The table lists 10 point defects in crystals that contain tin. For each, it gives the distance to the site's neighbours, density of states near the Fermi level and change in volume per atom. All values were calculated with rVV10 in the unnamed code.

\begin{tabular}{lrrrrr}
\hline
crystal & crystal structure & defect & mean distance to neighbours (Å) & DOS within 0.4 eV of the Fermi level (states/eV per atom) & change in volume (\%) \\
\hline
Sn3Te4 & R-3m & As-doped, cell of 28 atoms & 3.0515 & 0.53 & -0.81 \\
ZrSnTe4 & P-3m1 & Bi-doped, cell of 24 atoms & 3.1088 & 0.52 & 1.03 \\
SnPbTeSe2 & R3m & I-doped, cell of 35 atoms & 3.3428 & 0.50 & 0.95 \\
WMoSn2S8 & Pmm2 & Ga-doped, cell of 24 atoms & 2.6229 & 0.38 & -0.49 \\
HgSnTeSe & Pm & In-doped, −1.6\% biaxial strain in the (100) plane, cell of 32 atoms & 3.0594 & 0.35 & -0.02 \\
NbSn2S6 & P-3m1 & Se-doped, cell of 36 atoms & 2.7047 & 0.26 & 0.82 \\
PtSnSe4 & P-3m1 & Ga-doped, cell of 24 atoms & 2.6779 & 0.22 & -2.79 \\
CdSnTeSe & R3m & Sb-doped, cell of 28 atoms & 3.0820 & 0.21 & 0.17 \\
CuSn3O4 & P4mm & In-doped, cell of 32 atoms & 2.2721 & 0.19 & 4.32 \\
GeSnTe2 & Pmn2\_1 & 12.5\% Bi & 3.0587 & 0.14 & -0.76 \\
\hline
\end{tabular}

Compare the change in volume per atom with the distance to the site's neighbours. No clear pattern appears. Among these crystals, In-doped CuSn3O4 has the largest change in volume per atom. Ga-doped PtSnSe4 has the smallest one.